# Data brief on crystals of three elements: band gaps

I ran HSEsol calculations in VASP 6.6.1 on 7 crystals of three elements, and the table below collects their band gaps. Before these calculations, all structures were relaxed with PBE. I took the mean atomic mass from the formula, not from the calculations.

```
crystal           band gap (eV)  mean atomic mass (u)
BSbO4 (P3_121)            3.972                 32.76
Li3BiO4 (Pmn2_1)          2.762                 36.72
Rb2TiCl6 (Fm-3m)          3.459                 47.94
Ga3SbP2 (P3m1)            0.215                 65.48
GaIn3P4 (P-43m)           1.364                 67.26
Nb4AsP3 (P1)              0.000                 67.43
SnPbBi2 (R3m)             0.000                185.97
```

The band gap and the mean atomic mass tend to move in opposite directions in this table. Rb2TiCl6 and Li3BiO4 do not fit the tendency. With 3.459 eV against 2.762 eV, Rb2TiCl6 has the larger band gap, while its mean atomic mass of 47.94 u is higher than the 36.72 u of Li3BiO4. Averaged over the 3 crystals that contain phosphorus, the band gap is 0.526 eV, against 2.548 eV for the rest.